## Maximum shift of a host atom and density of states near the Fermi level of point defects in crystals that contain nitrogen

Here are the calculated maximum shift of a host atom and density of states near the Fermi level of 15 point defects in crystals that contain nitrogen. Method: PBEsol, run in VASP 6.6.1.

```
crystal     crystal structure                                              defect  max. shift of a host atom (Å)  DOS within 0.4 eV of the Fermi level (states/eV per atom)
YIn3N4                  Pm-3m                        In vacancy, cell of 31 atoms                          0.197                                                        0.6
Ta6C2N                   P312           C vacancy (site 1 of 2), cell of 26 atoms                          0.026                                                        0.4
TaNbN                    P31m                    O interstitial, cell of 28 atoms                          0.069                                                        0.4
Nb2CN                    Pmmn                   C-on-N antisite, cell of 32 atoms                          0.071                                                        0.4
TiNb2MoN4               P-3m1                 Nb-on-Mo antisite, cell of 32 atoms                          0.015                                                        0.4
Hf2Ti3CN4                 R3m                    N interstitial, cell of 41 atoms                          0.473                                                        0.3
ZrTiN2                   R-3m                        Zr vacancy, cell of 31 atoms                          0.094                                                        0.3
Zr2HfNb3N6               Amm2   Hf-on-Nb antisite (site 1 of 3), cell of 24 atoms                          0.022                                                        0.3
TaMoN2                   P3m1                    H interstitial, cell of 33 atoms                          0.072                                                        0.3
ZrHfTi2N4                Pmm2                        Zr vacancy, cell of 31 atoms                          0.073                                                        0.3
Hf2Ti2CN3                 R3m  Ti vacancy (next to 3 C and 3 N), cell of 31 atoms                          0.105                                                        0.3
Zr4Hf2CN5                P3m1     C-on-N antisite (site 2 of 5), cell of 36 atoms                          0.024                                                        0.3
Hf4BN3                  Pm-3m                         N vacancy, cell of 31 atoms                          0.080                                                        0.3
Zr2CN                  P4/nmm                   C-on-N antisite, cell of 32 atoms                          0.024                                                        0.2
ZrHfCN                    R3m                        Zr vacancy, cell of 27 atoms                          0.123                                                        0.2
```

In maximum shift of a host atom, the Nb-on-Mo antisite in TiNb2MoN4 sits at the bottom with 0.015 Å. The N interstitial in Hf2Ti3CN4 sits at the top with 0.473 Å. We see no clear link between the maximum shift of a host atom and the density of states near the Fermi level here.